## The density, longitudinal speed of sound and Debye temperature of crystals of space group P-3m1

This table brings together 7 crystals of space group P-3m1 and reports their density, longitudinal speed of sound and Debye temperature, which we compute with LDA in VASP 6.6.1.

| crystal | density (g/cm³) | longitudinal speed of sound (km/s) | elastic Debye temperature (K) |
|---|---|---|---|
| Ca3Tl2Cd | 6.813 | 3.3 | 210.3 |
| Y3MgTl2 | 7.713 | 3.7 | 226.7 |
| Y3Mg2Tl | 5.697 | 4.1 | 252.7 |
| CaBe2As2 | 4.112 | 6.0 | 456.6 |
| Ca2ZnO3 | 4.589 | 7.0 | 521.4 |
| Ca2MgO3 | 3.611 | 8.5 | 725.0 |
| MgBe2N2 | 3.170 | 11.9 | 1284.2 |

Y3MgTl2 has the highest density in the table, 7.713 g/cm³, and MgBe2N2 the lowest, 3.170 g/cm³. The table shows a tendency for the Debye temperature to decrease as the density increases. One exception involves Y3MgTl2 and Ca3Tl2Cd. Although Y3MgTl2 has the higher density, with 7.713 g/cm³ against 6.813 g/cm³, its Debye temperature of 226.7 K is higher than that of Ca3Tl2Cd, 210.3 K. A mean density of 6.741 g/cm³ characterizes the 3 crystals that contain thallium, while the remaining crystals average 3.871 g/cm³.